I used the unnamed code with PBEsol to calculate the work function, density of states near the Fermi level and mean nearest-neighbour distance of 12 films that contain silicon, and the table lists the results.

| crystal | crystal structure | film | work function (eV) | DOS within 0.2 eV of the Fermi level (states/eV per atom) | mean nearest-neighbour distance (Å) |
|---|---|---|---|---|---|
| Si2GeC(11-20) | R3m | 5.1 Å | 4.8 | 0.30 | 2.0596 |
| Si5C3(11-20) | P3m1 | 6.3 Å | 4.7 | 0.23 | 1.8226 |
| PdSi(010) | Pnma | 13.8 Å | 4.7 | 0.34 | 2.4012 |
| NiPdSiGe(001) | P2_1/m | 12.0 Å | 4.6 | 0.39 | 2.3384 |
| Hf2SiGe3(100) | – | 8 Å, Si at the surface | 4.6 | 0.72 | 2.6008 |
| Ti3Mn3Rh3SiGe2(110) | – | 13 Å, Si at the surface | 4.5 | 0.50 | 2.5146 |
| TaSiGe(0001) | – | 9 Å, Si at the surface | 4.4 | 0.64 | 2.5814 |
| VMo4Si2Ge(101) | I4/mcm | 6.5 Å | 4.4 | 0.82 | 2.5158 |
| ThFe2Si2(100) | I4/mmm | 4.0 Å | 4.2 | 0.73 | 2.3723 |
| TaSiC2(11-20) | – | 10 Å, Ta at the surface | 4.1 | 0.25 | 1.9052 |
| ZrTiSi4(110) | F222 | 8.5 Å | 4.0 | 0.61 | 2.5355 |
| Sc2AlSi2(100) | P4/mbm | 13.1 Å | 3.6 | 0.47 | 2.5394 |

At 0.82 states/eV per atom, the density of states near the Fermi level of VMo4Si2Ge(101) is the highest in the set. The lowest density of states near the Fermi level belongs to Si5C3(11-20), with 0.23 states/eV per atom. As a tendency, the mean nearest-neighbour distance and the density of states near the Fermi level rise together: the crystals whose mean nearest-neighbour distance is larger are mostly those whose density of states near the Fermi level is higher. Sc2AlSi2(100) does not fit this tendency: its mean nearest-neighbour distance is larger than that of ThFe2Si2(100) (2.5394 Å against 2.3723 Å), yet its density of states near the Fermi level is lower (0.47 states/eV per atom against 0.73 states/eV per atom). The mean nearest-neighbour distance does not separate PdSi(010) and ThFe2Si2(100) (2.4012 Å against 2.3723 Å), but the density of states near the Fermi level does, at 0.34 states/eV per atom and 0.73 states/eV per atom. Of the crystals in the table, 3 contain carbon. Their mean density of states near the Fermi level is 0.26 states/eV per atom, compared with 0.58 states/eV per atom for the remaining ones.